Computed density of states near the Fermi level, degree of spin polarisation near the Fermi level and maximum atomic spin moment for crystals that contain platinum

This table collects calculated density of states near the Fermi level, degree of spin polarisation near the Fermi level and maximum atomic spin moment for 11 crystals that contain platinum, obtained with WC in SIESTA 5.4.2. Structure relaxation had been done separately with PBEsol. The mean atomic mass is not a result of the calculations but follows from the formula.

```
crystal             mean atomic mass (u)  DOS within 0.2 eV of the Fermi level (states/eV per atom)  degree of spin polarisation (%)  max. spin moment of an atom (μB)
Mn2Fe2Ni3Pt (Amm2)                 74.09                                                        0.9                               28                               3.1
MnNi6Pt (P4/mmm)                   75.27                                                        1.5                               36                               3.2
FeNi6Pt (Fm-3m)                    75.39                                                        1.1                               69                               3.0
Fe3Co2Pt (P4/mmm)                  80.08                                                        0.7                               54                               2.8
CoNi2Pt (Cmmm)                     92.85                                                        1.4                               70                               1.8
MnCo2Ni2Pt3 (P4mm)                109.43                                                        1.4                               18                               2.6
CoPd6Pt (R-3m)                    111.57                                                        1.4                               30                               2.2
Co2Ni2PdPt3 (P4mm)                115.86                                                        1.3                               64                               1.9
FeCoPt2 (I-4m2)                   126.23                                                        0.9                               54                               3.0
NiPt (P4/mmm)                     126.89                                                        1.5                               50                               0.7
Fe3Pt2Re3 (Amm2)                  139.54                                                        0.8                               32                               1.8
```

The maximum atomic spin moment tends to fall as the mean atomic mass rises across the table. FeCoPt2 has a higher mean atomic mass than CoNi2Pt, 126.23 u against 92.85 u. Its maximum atomic spin moment is nevertheless larger, 3.0 μB against 1.8 μB.

A calculated result does not prove that a crystal can be made. Some of the crystals in this set exist only on paper.